Calculated density of states near the Fermi level and Fermi velocity of crystals of two elements

For 11 crystals of two elements, the density of states near the Fermi level and Fermi velocity were calculated with r2SCAN+rVV10 in VASP 6.6.1 and are given in the table. The crystal structures had been relaxed beforehand with a different method, r2SCAN. Unlike the other columns, the mean atomic mass is not calculated but taken from the formula.

| crystal | structure | DOS within 0.2 eV of the Fermi level (states/eV per atom) | mean atomic mass (u) | mean Fermi velocity (×10⁵ m/s) |
|---|---|---|---|---|
| InAg | R-3m | 0.35 | 111.3 | 12.04 |
| PdPt | P4/mmm | 1.80 | 150.8 | 3.35 |
| MnIr | Cmmm | 0.92 | 123.6 | 4.60 |
| WB | Cmcm | 0.37 | 97.3 | 7.03 |
| MgPt | R-3m | 0.41 | 109.7 | 8.58 |
| IrW | Pmma | 0.59 | 188.0 | 6.00 |
| YSe | rock salt | 0.49 | 83.9 | 8.57 |
| VC | rock salt | 0.54 | 31.5 | 4.89 |
| Ru3W | R-3m | 1.42 | 121.8 | 3.29 |
| CuIr | Cmmm | 1.03 | 127.9 | 3.94 |
| Ta2C | CdI2 type | 0.22 | 124.6 | 5.01 |

As a tendency, the Fermi velocity and the density of states near the Fermi level move in opposite directions. MgPt and Ta2C are one exception to this tendency: MgPt has the higher Fermi velocity (8.58 ×10⁵ m/s against 5.01 ×10⁵ m/s), yet its density of states near the Fermi level is higher (0.41 states/eV per atom against 0.22 states/eV per atom). InAg has the highest Fermi velocity in the set, 12.04 ×10⁵ m/s, while Ru3W has the lowest Fermi velocity, 3.29 ×10⁵ m/s.